**Table of change in volume per atom and maximum gap near the Fermi level for lithium-doped crystals that contain oxygen**

Below are 15 lithium-doped crystals that contain oxygen. For each, the change in volume per atom and maximum gap near the Fermi level are given. The values come from PBEsol calculations in VASP.

\begin{tabular}{lrrrr}
\hline
crystal & crystal structure & defect & change in volume (\%) & max. gap near the Fermi level (eV) \\
\hline
MgZn2O3 & P3m1 & Li-doped, cell of 36 atoms & -0.830 & 1.378 \\
ZnO & rock salt & Li-doped, cell of 32 atoms & -1.181 & 1.081 \\
NaLaTi2O6 & I-42m & Li-doped, cell of 40 atoms & -0.490 & 2.080 \\
NaAuO2 & Cmcm & Li-doped, cell of 32 atoms & -1.948 & 0.983 \\
MgCr2O4 & I4\_1/amd & Li-doped, cell of 28 atoms & -1.359 & 1.380 \\
MgZnO2 & P3m1 & Li-doped, cell of 32 atoms & -0.924 & 1.944 \\
CaMgO2 & R-3m & Li-doped, cell of 28 atoms & -2.240 & 4.569 \\
Na3ClO & Pm-3m & Li-doped, cell of 40 atoms & -1.422 & 2.101 \\
MgO2 & R-3m & Li-doped, cell of 24 atoms & -0.740 & 2.585 \\
MgZnCd2O4 & P3m1 & Li-doped, cell of 32 atoms & -0.585 & 0.552 \\
Mg2ZnO3 & P-3m1 & Li-doped, cell of 24 atoms & -1.398 & 3.554 \\
BaNaSrClO6 & F-43m & Li-doped, cell of 40 atoms & -1.240 & 1.495 \\
MgZn5O6 & P3m1 & Li-doped, cell of 36 atoms & -0.905 & 1.163 \\
MgO & rock salt & Li-doped, cell of 32 atoms & -0.316 & 4.840 \\
BaSnO3 & cubic perovskite & Li-doped, cell of 40 atoms & -0.452 & 0.776 \\
\hline
\end{tabular}

The maximum gap near the Fermi level is largest for Li-doped MgO, 4.840 eV, and smallest for Li-doped MgZnCd2O4, 0.552 eV. No consistent relation between the change in volume per atom and the maximum gap near the Fermi level appears in this set.